## Table of substitution energy and change in volume per atom for strontium-doped crystals

The table below lists the substitution energy and change in volume per atom of 17 strontium-doped crystals, calculated with SevenNet-0 in SevenNet.

```
crystal	crystal structure	defect	substitution energy (eV)	change in volume (%)
YTaO4	P2/c	Sr-doped, cell of 24 atoms	3.45	5.30
Sc2Si2O7	C2/m	Sr-doped, cell of 33 atoms	2.80	3.83
LiZnSb	Pmmn	Sr-doped, +0.5% biaxial strain in the (100) plane, cell of 24 atoms	-0.76	3.51
La3Y	P6_3/mmc	Sr-doped, cell of 24 atoms	0.50	2.11
YMgAg	P-62m	Sr-doped, cell of 27 atoms	0.36	1.78
CaCuO2	P4/mmm	Sr-doped, cell of 32 atoms	0.32	1.73
CaNiH3	cubic perovskite	Sr-doped, cell of 40 atoms	0.53	1.53
CaSi2	R-3m	Sr-doped, cell of 24 atoms	0.09	1.25
La2Ti2O7	Fd-3m	Sr-doped, cell of 44 atoms	2.27	-0.20
BaZr2PbO6	Pmm2	Sr-doped, cell of 40 atoms	0.15	-0.48
KMgP	P4/nmm	Sr-doped, cell of 24 atoms	-0.74	-0.51
Ba5Si3	P4/ncc	Sr-doped, cell of 32 atoms	-0.01	-0.52
KLiTa2O6	R3	Sr-doped, cell of 40 atoms	-2.16	-0.65
Cs2SnCl6	Fm-3m	Sr-doped, cell of 36 atoms	-1.61	-0.69
BaSnO3	cubic perovskite	Sr-doped, cell of 35 atoms	0.07	-0.77
BaO2	I4/mmm	Sr-doped, cell of 24 atoms	0.16	-1.93
K4HgP2	R-3m	Sr-doped, cell of 28 atoms	-0.79	-2.08
```

Of all crystals in the table, Sr-doped YTaO4 has the highest substitution energy (3.45 eV), and Sr-doped KLiTa2O6 has the lowest substitution energy (−2.16 eV). On the whole, the substitution energy rises with the change in volume per atom: where the change in volume per atom is larger, the substitution energy is mostly higher too. One exception is Sr-doped LiZnSb, whose change in volume per atom of 3.51 % is larger than the −0.20 % of Sr-doped La2Ti2O7, whilst its substitution energy, −0.76 eV, is lower than 2.27 eV. If you split the table into the 3 crystals that contain potassium and the rest, the mean substitution energy is −1.23 eV for the first group and 0.59 eV for the second. We treat the defects as neutral and take the pure elements as the source and sink for the exchanged atoms.